Silicon vacancies in crystals that contain oxygen and their calculated maximum gap near the Fermi level and maximum atomic spin moment

For 9 silicon vacancies in crystals that contain oxygen, the maximum gap near the Fermi level and maximum atomic spin moment were calculated with HSE06@PBE, using GPAW, and the results are collected in the table. Structural relaxation was not part of these runs. It had been done before, with PBEsol.

| crystal | crystal structure | defect | max. gap near the Fermi level (eV) | max. spin moment of an atom (μB) |
|---|---|---|---|---|
| LaNbSi2O8 | I-4m2 | Si vacancy (site 1 of 2), cell of 35 atoms | 2.33 | 0.345 |
| Y2Si2O7 | C2/m | Si vacancy, cell of 32 atoms | 2.41 | 0.595 |
| HfSiO4 | F-43m | Si vacancy, cell of 23 atoms | 2.53 | 0.701 |
| HfSi2GeO8 | I-4 | Si vacancy (site 1 of 2), cell of 23 atoms | 2.61 | 0.421 |
| Si2GeO6 | C2 | Si vacancy, cell of 35 atoms | 2.62 | 0.607 |
| SiGeN2O | P2_1 | Si vacancy, cell of 29 atoms | 2.69 | 0.420 |
| Si3GeO8 | C2 | Si vacancy (site 2 of 2), cell of 23 atoms | 2.73 | 0.588 |
| SiO2 | Ima2 | Si vacancy, cell of 35 atoms | 3.51 | 0.559 |
| Al2SiO5 | P-1 | Si vacancy (site 1 of 2), cell of 31 atoms | 3.84 | 0.524 |

In these data the maximum gap near the Fermi level does not follow the maximum atomic spin moment in any evident way. In the maximum atomic spin moment column, the top value is found for the Si vacancy in HfSiO4 and the bottom value for the Si vacancy in LaNbSi2O8, 0.701 μB and 0.345 μB respectively.